### Calculated substitution energy and maximum gap near the Fermi level of point defects in crystals that contain selenium

Calculations with PBEsol, carried out in GPAW, provided the substitution energy and maximum gap near the Fermi level of the 10 point defects in crystals that contain selenium given in the table.

| crystal | crystal structure | defect | substitution energy (eV) | max. gap near the Fermi level (eV) |
|---|---|---|---|---|
| Na3CaYSe4 | P-43m | La-doped, cell of 36 atoms | -0.4 | 2.44 |
| GeSnSeS3 | P1 | Cl-doped, cell of 36 atoms | 0.1 | 0.74 |
| Zn5SeS4 | Cm | Au-doped, cell of 30 atoms | 2.6 | 1.49 |
| CdSe | zinc blende | Cl-doped, cell of 32 atoms | 0.3 | 0.46 |
| Mn2SeS | R-3m | Cl-doped, cell of 28 atoms | -0.1 | 0.49 |
| ZnCd5Se6 | R3 | In-doped, cell of 24 atoms | 0.8 | 0.40 |
| Ge4SnTe4Se | Cm | Sb-doped, cell of 30 atoms | 0.6 | 0.23 |
| SnSeS | I4_1md | In-doped, cell of 24 atoms | 0.5 | 0.32 |
| Cu2ZnSnSe4 | I-42m | Al-doped, cell of 32 atoms | -0.2 | 0.27 |
| ZrSe2 | – | Hf-doped, sheet, cell of 36 atoms | 0.1 | 0.70 |

With 2.6 eV, Au-doped Zn5SeS4 has the highest substitution energy of all crystals in the table, whereas the substitution energy of La-doped Na3CaYSe4 is lowest, at -0.4 eV. For the crystals in the table, the maximum gap near the Fermi level gives no clear indication of the substitution energy. The 3 crystals that contain zinc have a mean substitution energy of 1.1 eV, whereas the mean for the remaining crystals is 0.2 eV.